We now look at 6 crystals of space group Cc. Their band gaps, as given below, come from HSE03 calculations carried out in VASP 6.6.1. The crystal structures were not relaxed with the same method. That step had already been done with PBE. The mean atomic mass follows from the formula and does not depend on the calculations.

```
crystal    band gap (eV)  mean atomic mass (u)
ZnCdHgTe3            0.8                   127
ZnSnAsP              0.8                    72
AlAgSeS              2.3                    61
Al3SbP2              1.7                    44
SiGe3O8              3.5                    31
SiGeN2O              5.0                    29
```

Crystals with a higher mean atomic mass mostly have a smaller band gap, although this is a tendency rather than a strict rule. An exception appears with AlAgSeS and Al3SbP2. The band gap of AlAgSeS is larger (2.3 eV, against 1.7 eV for Al3SbP2), even though AlAgSeS has the higher mean atomic mass (61 u, against 44 u).